**Calculated mean nearest-neighbour distance and work function of films with (11-20) faces that contain lead**

The values below are calculated with PBE in the unnamed code and cover the mean nearest-neighbour distance and work function of 11 films with (11-20) faces that contain lead.

| crystal | crystal structure | film | mean nearest-neighbour distance (Å) | work function (eV) |
|---|---|---|---|---|
| Ge2SnPb3C2(11-20) | P3m1 | 10.3 Å | 2.442 | 4.3 |
| Si5Pb3(11-20) | R3m | 6.4 Å | 2.546 | 4.3 |
| TaPbS2(11-20) | P6_3/mmc | 8.4 Å | 2.547 | 4.0 |
| Si3Sn2Pb3(11-20) | P3m1 | 4.4 Å | 2.638 | 4.0 |
| MgPb(11-20) | R-3m | 8.9 Å | 3.120 | 3.7 |
| GaHg2PtPb2(11-20) | R-3m | 9.5 Å | 2.861 | 4.1 |
| GePb4C3(11-20) | P3m1 | 5.9 Å | 2.037 | 3.5 |
| Ge2PbC(11-20) | P-6m2 | 7.9 Å | 2.126 | 4.0 |
| GePb3C2(11-20) | P3m1 | 6.0 Å | 2.193 | 3.6 |
| Si9Pb(11-20) | R3m | 7.9 Å | 2.378 | 4.6 |
| SiGe2Pb(11-20) | P3m1 | 4.2 Å | 2.521 | 4.3 |

We find no clear connection between the work function and the mean nearest-neighbour distance of these crystals. Separating the 4 crystals that contain silicon from the rest gives mean values of work function of 4.3 eV and 3.9 eV, respectively.